# Computed effective hole mass, band gap and effective electron mass of crystals of four elements

The table below collects the effective hole mass, band gap and effective electron mass of 10 crystals of four elements, all of which were calculated at the optB86b-vdW level with VASP 6.6.1. Structural relaxation preceded the calculations and was performed with r2SCAN.

```
crystal            hole mass (mₑ)  band gap (eV)  electron mass (mₑ)
AlIn2As2P (Imm2)            0.109            0.5               0.047
TaNb2AsO10 (Pm)             1.720            0.4               0.777
ZnAlGaSe4 (I-4)             0.361            1.9               0.163
Si2GeSnO8 (Pmmm)            1.433            2.5               0.310
CsSnI2Br (P4/mmm)           0.045            0.4               0.084
TaNb2SbO10 (Pm)             1.764            1.4               0.695
Al3In2As3P2 (R3m)           0.222            0.9               0.089
MgAl2SnO6 (R32)             0.690            1.7               0.328
ScZnInO4 (R3m)              1.965            1.8               0.263
NbPb2BiO6 (Amm2)            0.676            1.7               0.583
```

In most of these crystals a larger effective electron mass is matched by a larger effective hole mass, although this holds as a tendency rather than a rule. One pair that goes against it is NbPb2BiO6 and ScZnInO4. Although NbPb2BiO6 has the larger effective electron mass, 0.583 mₑ compared with 0.263 mₑ, its effective hole mass of 0.676 mₑ is smaller than the 1.965 mₑ of ScZnInO4. For the 3 crystals that contain niobium, the mean effective electron mass comes to 0.685 mₑ, and for the remaining crystals to 0.183 mₑ. AlIn2As2P has the smallest effective electron mass in the table, 0.047 mₑ, whereas that of TaNb2AsO10, 0.777 mₑ, is the largest.